# Crystals of space group P-3m1 that contain oxygen, calculated elastic constant C44, elastic constant C13, elastic constant C12 and shear modulus

The table below lists elastic constant C44, elastic constant C13, elastic constant C12 and shear modulus for 8 crystals of space group P-3m1 that contain oxygen, calculated with MACE-MPA-0 in MACE.

| crystal | C44 (GPa) | C13 (GPa) | C12 (GPa) | shear modulus (GPa) |
|---|---|---|---|---|
| Y2PTe2O | 46.92 | 65.6 | 45 | 33 |
| ZnCu2SnO4 | 17.07 | 91.0 | 74 | 30 |
| Al3GaCu4O8 | 36.30 | 86.5 | 83 | 69 |
| AlGa3Au4O8 | 33.43 | 88.7 | 88 | 54 |
| Ti4In2CO | 64.61 | 95.5 | 90 | 64 |
| Sr3Ti2SnO9 | 98.10 | 98.4 | 99 | 96 |
| NaLiFe4O6 | 32.30 | 77.3 | 117 | 45 |
| YScV2O6 | 73.31 | 115.0 | 147 | 58 |

Of all entries, Sr3Ti2SnO9 shows the highest shear modulus and ZnCu2SnO4 the lowest: 96 GPa against 30 GPa. In most pairs of crystals, the one with the higher shear modulus also has the higher elastic constant C44. An exception: Al3GaCu4O8 has a shear modulus of 69 GPa against 58 GPa for YScV2O6, so the higher value, but an elastic constant C44 of 36.30 GPa against 73.31 GPa, which is lower.